Table of shear modulus and bulk modulus for crystals that contain chlorine

I calculated the shear modulus and bulk modulus of 9 crystals that contain chlorine with SevenNet-0+D3(BJ), using SevenNet, and the table lists the results.

| crystal | shear modulus (GPa) | bulk modulus (GPa) |
|---|---|---|
| SbI3Cl3F5 (P1) | 2.9 | 10 |
| Sc2Br3Cl3 (R3) | 7.1 | 12 |
| Mg2Br3Cl (P2/m) | 9.3 | 17 |
| ZnCdCl4 (P2/m) | 9.9 | 21 |
| Mg2CdCl6 (P-31m) | 10.2 | 19 |
| LuTlAsCl (R3m) | 13.9 | 36 |
| BaLiCl3 (cubic perovskite) | 18.8 | 39 |
| HfTiBrN2Cl (Pm) | 24.8 | 41 |
| Ca3Ga2Cl2O5 (I4/mmm) | 37.4 | 83 |

I see a general tendency for the bulk modulus to be higher in crystals whose shear modulus is higher. The bulk modulus of Mg2CdCl6 is lower than that of ZnCdCl4 (19 GPa against 21 GPa), even though Mg2CdCl6 has the higher shear modulus (10.2 GPa against 9.9 GPa). Of the crystals listed, Ca3Ga2Cl2O5 has the highest bulk modulus, 83 GPa, and SbI3Cl3F5 the lowest, 10 GPa.